Listed below are 11 crystals of space group Pm. Their mean nearest-neighbour distance, density and formation energy were calculated in GPAW 26.7.0 with r2SCAN. Mean atomic mass comes from the formula alone.

<table>
<tr><th>crystal</th><th>mean atomic mass (u)</th><th>mean nearest-neighbour distance (Å)</th><th>density (g/cm³)</th><th>formation energy (eV/atom)</th></tr>
<tr><td>Si11C5</td><td>23.1</td><td>1.904</td><td>2.672</td><td>0.5453</td></tr>
<tr><td>Si11Ge5</td><td>42.0</td><td>2.372</td><td>3.326</td><td>0.0259</td></tr>
<tr><td>Al2Ga2AsP3</td><td>45.2</td><td>2.381</td><td>3.546</td><td>-0.5949</td></tr>
<tr><td>Si5Sn3</td><td>62.1</td><td>2.440</td><td>4.098</td><td>0.1173</td></tr>
<tr><td>Si3Ge2SnC2</td><td>46.5</td><td>2.048</td><td>4.637</td><td>0.2623</td></tr>
<tr><td>HfTi2NbSi8</td><td>49.3</td><td>2.516</td><td>5.487</td><td>-0.5076</td></tr>
<tr><td>Cd2HgTe3</td><td>134.7</td><td>2.833</td><td>6.364</td><td>-0.4488</td></tr>
<tr><td>Hf3NiSi4</td><td>88.3</td><td>2.471</td><td>9.012</td><td>-0.5663</td></tr>
<tr><td>HfTiW2Si4</td><td>88.3</td><td>2.510</td><td>9.834</td><td>-0.3393</td></tr>
<tr><td>ZrTa3Si4</td><td>93.3</td><td>2.522</td><td>9.838</td><td>-0.5550</td></tr>
<tr><td>NbWCN</td><td>75.7</td><td>2.037</td><td>10.904</td><td>-0.4117</td></tr>
</table>

- On the whole, the larger the mean nearest-neighbour distance, the higher the mean atomic mass.
- An exception is Al2Ga2AsP3: its mean nearest-neighbour distance is larger than that of NbWCN (2.381 Å against 2.037 Å), yet its mean atomic mass is lower (45.2 u against 75.7 u).
- The largest mean nearest-neighbour distance belongs to Cd2HgTe3 at 2.833 Å, the smallest mean nearest-neighbour distance to Si11C5 at 1.904 Å.

These calculations do not show whether all of these crystals can be made. Some exist only on paper.